### Calculated shear modulus and Debye temperature of crystals that contain sulfur

We calculated the shear modulus and Debye temperature of 10 crystals that contain sulfur with PET-OMAD-S in UPET. The results are collected in the table below.

| crystal | structure | shear modulus (GPa) | elastic Debye temperature (K) |
|---|---|---|---|
| Mg2ZnGeS4 | P4mm | 47 | 450.8 |
| Mg4TeS3 | Pm-3m | 43 | 437.7 |
| Ca2SeS | P4/mmm | 36 | 377.3 |
| SrCaS2 | P4/mmm | 36 | 376.8 |
| SrS | rock salt | 32 | 324.5 |
| RbYS2 | R-3m | 27 | 298.9 |
| Sr4Se3S | Pm-3m | 29 | 273.1 |
| ZnBe2Cd3Se5S | P3m1 | 23 | 246.9 |
| Ag3PS4 | I-42m | 15 | 216.6 |
| Cd3Pb9Te6SeS5 | Cm | 20 | 176.1 |

The highest Debye temperature in the table belongs to Mg2ZnGeS4 (450.8 K), and the lowest to Cd3Pb9Te6SeS5 (176.1 K). In general, the shear modulus is higher where the Debye temperature is higher, although there are exceptions. The tendency does not hold for RbYS2 and Sr4Se3S. For RbYS2, the Debye temperature is 298.9 K and the shear modulus is 27 GPa. For Sr4Se3S, they are 273.1 K and 29 GPa. So RbYS2 has the higher Debye temperature but the lower shear modulus. Averaged over the 4 crystals that contain selenium, the Debye temperature is 268.4 K. Averaged over the rest, it is 350.9 K.